Computed values of effective hole mass and volume per atom for crystals of space group Cm

The table below lists the effective hole mass and volume per atom of 17 crystals of space group Cm, all of which were calculated with PBEsol in Quantum ESPRESSO.

| crystal | hole mass (mₑ) | volume per atom (Å³) |
|---|---|---|
| Al2GaIn2As5 | 0.10 | 24.80 |
| Al2In2BAs5 | 0.10 | 22.63 |
| Al2Ga2As3P | 0.18 | 22.13 |
| Zn4TeSeS2 | 0.30 | 22.02 |
| MgZn3Cd2O6 | 0.35 | 13.17 |
| Mg3CdTe4 | 0.36 | 33.62 |
| Ga5InN6 | 0.39 | 11.99 |
| AlGaInN3 | 0.43 | 12.33 |
| Mg4Te3S | 0.49 | 30.23 |
| YScIn2N4 | 0.56 | 12.63 |
| Mg2Sn2SeS3 | 0.60 | 21.50 |
| Sc3AlBN5 | 0.62 | 10.33 |
| AlGa2B3N6 | 0.63 | 8.44 |
| YSc2Ga3N6 | 0.72 | 11.08 |
| Al3BN4 | 0.81 | 9.32 |
| Sc2AlB5N8 | 1.39 | 8.76 |
| NbVO5 | 2.09 | 12.98 |

The volume per atom ranges from 8.44 Å³ for AlGa2B3N6, which has the smallest volume per atom, up to 33.62 Å³ for Mg3CdTe4, which has the largest volume per atom. In most cases, the crystals with a larger effective hole mass are the ones whose volume per atom is smaller, so the two properties tend to change in opposite directions.

One exception can be seen when comparing NbVO5 with Sc3AlBN5. Although NbVO5 has the larger effective hole mass (2.09 mₑ against 0.62 mₑ), its volume per atom of 12.98 Å³ is larger than that of Sc3AlBN5, which is 10.33 Å³. If the table is split into the 3 crystals that contain tellurium and the others, the mean volume per atom is 28.62 Å³ for the first group and 14.44 Å³ for the second.